**Results for sheets that contain tin: electron affinity, band gap and ionisation energy**

This table collects calculated values of electron affinity, band gap and ionisation energy for 20 sheets that contain tin. The calculations used r2SCAN+rVV10 as implemented in VASP. The calculations start from structures relaxed with another method, PBE+D3(BJ).

```
crystal            form  electron affinity (eV)  band gap (eV)  ionisation energy (eV)
ZrSnSe2S2      2 layers                    6.38            0.0                    6.41
GeSnSe4        2 layers                    5.68            0.4                    6.04
TiSn3Se8       2 layers                    5.91            0.4                    6.28
GeSn2Se6       2 layers                    5.60            0.5                    6.09
HfSn3Se8       3 layers                    5.78            0.5                    6.30
HfSn2Se6       2 layers                    5.61            0.5                    6.16
GeSn3Se8   single layer                    5.55            0.6                    6.18
TiSn2S6        2 layers                    5.92            0.8                    6.71
SnPbI6         2 layers                    5.42            0.9                    6.34
SnSe2      single layer                    5.26            1.0                    6.29
ZrSnSe3S   single layer                    5.25            1.1                    6.32
GeSnS4         3 layers                    5.65            1.1                    6.75
PtSnS4         3 layers                    5.00            1.2                    6.24
HfSn2S6        2 layers                    5.86            1.3                    7.15
Hf2SnS6        2 layers                    5.53            1.3                    6.86
SnPbO2         2 layers                    2.02            1.5                    3.47
SiSn3S8        2 layers                    5.36            1.5                    6.86
MgSn2O3        2 layers                    3.24            1.6                    4.83
SnS2       single layer                    5.21            1.9                    7.08
SnO            3 layers                    3.33            2.0                    5.29
```

Crystals with a larger electron affinity tend to have a smaller band gap. HfSn2S6 and GeSn3Se8 form an exception. The electron affinity of HfSn2S6 (5.86 eV) is larger than that of GeSn3Se8 (5.55 eV). Even so, the band gap of HfSn2S6 (1.3 eV) is larger than that of GeSn3Se8 (0.6 eV). The tendency also fails for TiSn2S6 and GeSnSe4. The electron affinity is larger for TiSn2S6 (5.92 eV) than for GeSnSe4 (5.68 eV). The band gap, by contrast, is larger for TiSn2S6 (0.8 eV) than for GeSnSe4 (0.4 eV).